### Computed volume per atom and density for crystals of space group Pm that contain germanium

Runs in SIESTA 5.4.2 with LDA gave the volume per atom and density of the 16 crystals of space group Pm that contain germanium listed in the table.

| crystal | volume per atom (Å³) | density (g/cm³) |
|---|---|---|
| Ni2Pt6Si3Ge | 13.909 | 14.37 |
| NiPdIr2Si2Ge2 | 14.187 | 10.99 |
| Ni2PdPtGe4 | 14.384 | 10.24 |
| Ni3PtSi3Ge | 12.719 | 8.62 |
| Pd4Si3Ge | 14.626 | 8.27 |
| NiPdSiGe | 13.671 | 8.07 |
| Ni3PdSi2Ge2 | 12.949 | 7.76 |
| Co2NiPdSi3Ge | 12.350 | 7.39 |
| HfTi3Si3Ge | 15.069 | 6.60 |
| Ti3VSi3Ge | 14.103 | 5.17 |
| Si2Ge9C5 | 16.355 | 4.89 |
| GeSnSeS3 | 21.179 | 4.79 |
| Si3Ge3Sb8 | 31.833 | 4.76 |
| Si3Ge2SnN8 | 11.754 | 4.64 |
| ZrSi7Ge3C5 | 13.310 | 4.41 |
| SiGe5P8 | 22.035 | 3.44 |

In this table, knowing the density of a crystal said little about its volume per atom. To get density in g/cm³, the mean atomic mass (in u) was divided by the volume per atom (in Å³) and the result multiplied by 1.6605. The density of GeSnSeS3 (4.79 g/cm³) was close to that of Si3Ge3Sb8 (4.76 g/cm³). Their volume per atom still differed clearly, at 21.179 Å³ against 31.833 Å³. The volume per atom ranged from 11.754 Å³ for Si3Ge2SnN8 up to 31.833 Å³ for Si3Ge3Sb8. Volumes from LDA tend to be slightly smaller than measured ones. The densities were therefore expected to be slightly high.